**Table of density of states near the Fermi level and maximum atomic spin moment for point defects in crystals that contain tungsten**

For 8 point defects in crystals that contain tungsten, the density of states near the Fermi level and maximum atomic spin moment given below were calculated with PBE using CP2K 2026.2. Before these calculations, the structures were relaxed with PBE+D3(BJ).

```
crystal,crystal structure,defect,DOS within 0.4 eV of the Fermi level (states/eV per atom),max. spin moment of an atom (μB)
NbWS4,P-6m2,"V-doped, cell of 24 atoms",0.37,0.0
NbVW2S8,Pmm2,"S vacancy (site 4 of 4), cell of 23 atoms",0.23,0.0
TiWTe2S2,P-6m2,"S-on-W antisite, cell of 24 atoms",0.53,0.5
VWSeS3,P3m1,"S-on-W antisite, cell of 24 atoms",0.45,0.9
VWS4,P-6m2,6.25% As,0.34,0.9
VWSe2S2,P3m1,"Se vacancy (next to 3 W), cell of 23 atoms",0.30,1.0
VWMo2Se8,P-6m2,"Mo vacancy, cell of 35 atoms",0.41,1.1
TaWS4,P-6m2,"V-doped, cell of 24 atoms",0.30,1.2
```

No consistent connection between maximum atomic spin moment and density of states near the Fermi level appears in the table. The S vacancy in NbVW2S8 has the lowest density of states near the Fermi level (0.23 states/eV per atom), and the S-on-W antisite in TiWTe2S2 the highest (0.53 states/eV per atom).